For 12 crystals of two elements, the transverse speed of sound, longitudinal speed of sound and Young's modulus were computed at the SevenNet-0 level in SevenNet 0.13.0 and are listed here.

```
crystal	transverse speed of sound (km/s)	longitudinal speed of sound (km/s)	Young's modulus (GPa)
Sr3Bi4 (Fdd2)	1.0	2.2	18.7
TiC (zinc blende)	1.7	6.9	30.5
NiTe (NiAs type)	1.2	3.9	34.0
Pd2Si (Pnma)	1.7	4.7	73.3
Mg3P2 (P-3m1)	3.5	6.8	75.3
Al2Pt (antifluorite)	1.9	4.5	77.6
Nb3Bi (Pm-3n)	1.7	4.0	80.7
ScAl2 (cubic Laves)	3.3	6.7	86.4
LuIr (CsCl type)	1.4	3.5	87.7
InN (wurtzite)	2.7	5.2	126.0
SnO2 (Pbca)	3.1	6.1	164.2
SiC (Imm2)	5.3	9.2	220.4
```

Of the crystals in the table, SiC had the highest longitudinal speed of sound (9.2 km/s) and Sr3Bi4 the lowest longitudinal speed of sound (2.2 km/s). There was a general trend in the table for the transverse speed of sound to be higher when the longitudinal speed of sound was higher. Comparing TiC with InN gave an exception. TiC had a higher longitudinal speed of sound, 6.9 km/s against 5.2 km/s, and still a transverse speed of sound that was lower, 1.7 km/s against 2.7 km/s. The longitudinal speed of sound hardly separated TiC (6.9 km/s) from Mg3P2 (6.8 km/s). The transverse speed of sound did: 1.7 km/s for TiC, 3.5 km/s for Mg3P2.